Calculated volume per atom, net spin moment per atom and density for crystals that contain iron

The table lists the volume per atom, net spin moment per atom and density of 9 crystals that contain iron, all calculated with r2SCAN in VASP.

| crystal | volume per atom (Å³) | net moment per atom (μB) | density (g/cm³) |
|---|---|---|---|
| FeCoPdPt (Pmmm) | 13.6 | 1.50 | 12.75 |
| Fe3As (Pm-3n) | 12.4 | 1.98 | 8.15 |
| AlGaFe2Co4 (P4/mmm) | 11.3 | 1.26 | 8.13 |
| ZnFe5 (Cmmm) | 11.9 | 2.16 | 7.98 |
| ZrFePbBiO6 (Imm2) | 14.2 | 0.50 | 7.71 |
| ZnFe4NiO8 (R3m) | 10.6 | 1.57 | 5.31 |
| Li3Fe3NiO8 (R-3m) | 9.4 | 1.00 | 4.41 |
| FePO4 (Cmcm) | 10.7 | 0.83 | 3.88 |
| NaSc2FeO6 (R-3) | 11.4 | 0.30 | 3.85 |

At the top of the net spin moment per atom range stands ZnFe5 with 2.16 μB. At the bottom stands NaSc2FeO6 with 0.30 μB. In most pairs of crystals, the one with the higher density also has the larger net spin moment per atom. Compare FeCoPdPt and ZnFe5: the density is 12.75 g/cm³ for FeCoPdPt and 7.98 g/cm³ for ZnFe5, while the net spin moment per atom is 1.50 μB and 2.16 μB. Against the tendency, the net spin moment per atom of FeCoPdPt is smaller.

A calculation of this kind does not establish that a crystal can be made. Several of the crystals listed exist only on paper.